### A table of effective hole mass and band gap for crystals of space group R3m

Using Quantum ESPRESSO at the LDA level, the effective hole mass and band gap were worked out for 7 crystals of space group R3m, as the table shows.

| crystal | hole mass (mₑ) | band gap (eV) |
|---|---|---|
| Ga3AlAs4 | 0.104 | 0.7 |
| CsRbIn2Br3F3 | 1.234 | 2.3 |
| Al3InSb4 | 0.142 | 0.8 |
| ScZnAlO4 | 1.720 | 3.3 |
| Rb2In2Br3F3 | 1.439 | 2.3 |
| Ga5AsP4 | 0.194 | 1.2 |
| NbBiC2 | 0.628 | 0.4 |

- No crystal in the table exceeded the band gap of ScZnAlO4, which came to 3.3 eV, and none fell below the 0.4 eV of NbBiC2.
- Where the effective hole mass was larger, the band gap was usually larger too.
- A counterexample came from NbBiC2 and Al3InSb4: with 0.628 mₑ the effective hole mass of NbBiC2 was larger than the 0.142 mₑ of Al3InSb4, but its band gap of 0.4 eV was smaller than 0.8 eV.